For 11 crystals of space group P-3m1, we calculate the mean nearest-neighbour distance and density with PBE, running the calculations in GPAW 26.7.0, and collect the results in the table below. The formula alone fixes the mean atomic mass, so this column is not a computed result.

```
crystal   mean atomic mass (u)  mean nearest-neighbour distance (Å)  density (g/cm³)
Li2PdC2                   28.9                                1.811             3.56
SrGa2H2                   45.8                                1.916             4.73
Ti4Al2CN                  33.9                                2.286             4.13
CoMoP2                    54.2                                2.316             6.77
CoPt2Si6                  68.6                                2.387             7.49
CaBe2As2                  41.6                                2.461             3.86
YAl2Si2                   39.8                                2.602             3.28
CaMn2Sb2                  78.7                                2.753             5.12
Lu2ScZn9                  81.9                                2.895             7.60
HgPb2Se3                 142.0                                3.014             8.43
CaLa2Ti                   91.4                                3.322             4.67
```

Where the mean atomic mass is higher, the mean nearest-neighbour distance tends to be larger too. With a mean atomic mass of 54.2 u, CoMoP2 outranks YAl2Si2 at 39.8 u. Its mean nearest-neighbour distance, however, comes out smaller: 2.316 Å for CoMoP2 against 2.602 Å for YAl2Si2. CaLa2Ti has the largest mean nearest-neighbour distance in the table, 3.322 Å, while Li2PdC2 has the smallest, 1.811 Å.